### Results for point defects in crystals that contain aluminium: distance to the site's neighbours and change in volume per atom

For 11 point defects in crystals that contain aluminium, we calculated the distance to the site's neighbours and change in volume per atom with SevenNet-l3i5, using SevenNet. The results are collected in the table.

```
crystal   crystal structure                                                defect  mean distance to neighbours (Å)  change in volume (%)
AlGa2N3                P3m1                             O-doped, cell of 48 atoms                             2.02                  0.24
Al2NiO4              spinel                            Au-doped, cell of 28 atoms                             2.12                  3.02
Al2PN                    Cm  12.5% Si, −2.25% biaxial strain in the (10-10) plane                             2.34                 -0.24
AlFe3                 Fm-3m                            Mo-doped, cell of 32 atoms                             2.51                 -0.50
AlInAsP                 R3m                            Ge-doped, cell of 32 atoms                             2.57                  1.04
Al8SbAs7                 C2                                              3.57% Sn                             2.67                  1.03
YAlIr                  Imma                                              12.5% Zn                             2.70                 -0.08
Al3Ir              P6_3/mmc                                              12.5% Pt                             2.72                  0.58
AlPd              CsCl type                            Mg-doped, cell of 32 atoms                             2.79                  0.76
YAl3               P6_3/mmc                            Ga-doped, cell of 24 atoms                             3.04                 -0.42
Sc3Al              P6_3/mmc                                               16.7% Y                             3.21                  4.73
```

Of all crystals in the table, Sc3Al with 16.7% Y has the largest distance to the site's neighbours (3.21 Å), and O-doped AlGa2N3 has the smallest distance to the site's neighbours (2.02 Å). For these crystals, knowing the change in volume per atom tells you little about the distance to the site's neighbours.